The change in volume per atom, substitution energy and distance to the site's neighbours shown below were not measured but calculated, with PBEsol in the unnamed plane-wave code, for 6 manganese-doped crystals.

<table>
<tr><th>crystal</th><th>crystal structure</th><th>defect</th><th>change in volume (%)</th><th>substitution energy (eV)</th><th>mean distance to neighbours (Å)</th></tr>
<tr><td>ZrV2</td><td>cubic Laves</td><td>Mn-doped, cell of 24 atoms</td><td>-0.61</td><td>-1.0</td><td>2.442</td></tr>
<tr><td>Ti3Ga</td><td>P6_3/mmc</td><td>Mn-doped, cell of 24 atoms</td><td>-1.57</td><td>0.6</td><td>2.752</td></tr>
<tr><td>Sc2Au2GeSn</td><td>P-4m2</td><td>Mn-doped, cell of 24 atoms</td><td>-0.53</td><td>2.9</td><td>2.664</td></tr>
<tr><td>ZrCr3Al2C2</td><td>P3m1</td><td>Mn-doped, cell of 32 atoms</td><td>0.49</td><td>0.1</td><td>1.928</td></tr>
<tr><td>VAlFe2</td><td>Heusler</td><td>Mn-doped, cell of 32 atoms</td><td>0.27</td><td>0.4</td><td>2.441</td></tr>
<tr><td>Al2Pt</td><td>antifluorite</td><td>Mn-doped, cell of 24 atoms</td><td>-0.84</td><td>3.4</td><td>2.470</td></tr>
</table>

There is a clear inverse trend between the distance to the site's neighbours and the change in volume per atom. On the whole, the crystals with a larger distance to the site's neighbours show a smaller change in volume per atom. Not every pair follows the trend, however. Mn-doped Sc2Au2GeSn has a larger distance to the site's neighbours than Mn-doped ZrV2, with 2.664 Å compared with 2.442 Å, but its change in volume per atom of -0.53 % is larger than the -0.61 % of Mn-doped ZrV2. If we sort the table by distance to the site's neighbours, Mn-doped Ti3Ga comes out on top with 2.752 Å, and Mn-doped ZrCr3Al2C2 sits at the bottom with 1.928 Å. The mean distance to the site's neighbours is 2.280 Å for the 3 crystals that contain aluminium and 2.619 Å for the crystals that remain. Looking only at the distance to the site's neighbours, we could hardly tell Mn-doped ZrV2 (2.442 Å) from Mn-doped VAlFe2 (2.441 Å). Their change in volume per atom, on the other hand, is clearly different, with -0.61 % and 0.27 %.

In this example the defects carry no charge, and their energies are for atoms exchanged with the pure elements.